# Crystals that contain silicon compared by electronic permittivity and formation energy

This table covers 12 crystals that contain silicon. Their electronic permittivity and formation energy were calculated in VASP 6.6.1 at the PBE+D3(BJ) level.

| crystal | structure | electronic relative permittivity | formation energy (eV/atom) |
|---|---|---|---|
| Si2CO2 | I-4m2 | 3.865 | -1.60 |
| Si3GeC2O4 | C2 | 4.090 | -1.38 |
| SiGeCO2 | C222_1 | 4.386 | -1.17 |
| SiGe3C2O4 | C2 | 4.650 | -0.93 |
| SiS2 | P2_1/c | 4.798 | -0.75 |
| SiS2 | I-42d | 5.494 | -0.74 |
| SiS2 | Ibam | 4.276 | -0.74 |
| SiS2 | CdI2 type | 7.123 | -0.71 |
| SiSeS | Ima2 | 4.852 | -0.56 |
| SiGeN2 | R3m | 6.379 | -0.55 |
| SiSe2 | Ibam | 5.586 | -0.38 |
| SiC | P6_3mc | 7.070 | -0.32 |

The highest electronic permittivity in the table belongs to SiS2 (CdI2 type) (7.123), the lowest to Si2CO2 (3.865). Looking across the table, formation energy and electronic permittivity mostly move together, a higher formation energy usually meaning a higher electronic permittivity. Compare SiSe2 and SiS2 (CdI2 type): SiSe2 has the higher formation energy, -0.38 eV/atom against -0.71 eV/atom, yet its electronic permittivity of 5.586 is lower than the 7.123 found for SiS2 (CdI2 type). The formation energy of SiSeS is -0.56 eV/atom and that of SiGeN2 is -0.55 eV/atom, nearly equal, but the electronic permittivities differ clearly, 4.852 versus 6.379.